We start from a table of 6 point defects in crystals that contain silicon. For each one it gives the distance to the site's neighbours, density of states near the Fermi level and change in volume per atom, as calculated with PBE in Quantum ESPRESSO.

| crystal | crystal structure | defect | mean distance to neighbours (Å) | DOS within 0.4 eV of the Fermi level (states/eV per atom) | change in volume (%) |
|---|---|---|---|---|---|
| NiRuSi4 | Cmmm | Ir-doped, +3% biaxial strain in the (110) plane, cell of 24 atoms | 2.4928 | 0.314 | 0.30 |
| Cr3Si | Pm-3n | 12.5% As | 2.5508 | 0.728 | 0.60 |
| ZnIr2Si2 | P-3m1 | 25% Ge | 2.4876 | 0.344 | 0.77 |
| HfTiMo2Si4 | Pmm2 | 12.5% Ge | 2.8775 | 0.609 | 0.89 |
| CoNi2RuSi8 | P4/mmm | Al-doped, cell of 24 atoms | 2.5705 | 0.259 | 3.43 |
| TiSi2 | Fddd | 25% Ga | 2.7178 | 0.531 | 4.35 |

Crystals with a larger distance to the site's neighbours mostly have a larger change in volume per atom as well. A case that runs against it is Ir-doped NiRuSi4, whose distance to the site's neighbours of 2.4928 Å exceeds the 2.4876 Å of ZnIr2Si2 with 25% Ge, while its change in volume per atom of 0.30 % is smaller than the value for ZnIr2Si2 with 25% Ge, 0.77 %. Looking down the distance to the site's neighbours column, the largest value belongs to HfTiMo2Si4 with 12.5% Ge (2.8775 Å) and the smallest to ZnIr2Si2 with 25% Ge (2.4876 Å).